Density, formation energy and mean nearest-neighbour distance for a set of crystals of space group Imm2

For 11 crystals of space group Imm2, the density, formation energy and mean nearest-neighbour distance were calculated with PET-MAD-S 1.6 in UPET 0.3.1, and the results are collected in the table. Unlike the other columns, the mean atomic mass is not calculated but taken from the formula of each crystal.

```
crystal,density (g/cm³),formation energy (eV/atom),mean atomic mass (u),mean nearest-neighbour distance (Å)
YSc3AlN5,4.6,-1.891,32,2.1763
Al2MoB2,4.6,0.044,34,2.0303
Ti2SeS,5.4,-1.468,52,2.5246
AlIn3P2N2,5.0,-0.260,58,2.1749
SiGe4,4.7,0.003,64,2.4221
TaWMo2Si4Ge4,9.2,-0.175,80,2.6452
Ga3In2Sb3P2,5.3,-0.284,87,2.4988
Al2InSb3,4.7,-0.251,89,2.6912
In2Se3,5.2,-0.681,93,2.5692
ZnHg2S3,6.6,-0.483,94,2.4124
ZnTl3,10.3,0.116,170,2.9405
```

The highest formation energy in the table belongs to ZnTl3 (0.116 eV/atom), the lowest to YSc3AlN5 (-1.891 eV/atom). In this table, the formation energy and the mean atomic mass show no clear relation to each other. Whether every one of these crystals can actually be made is not something these calculations reveal. Some are known only on paper.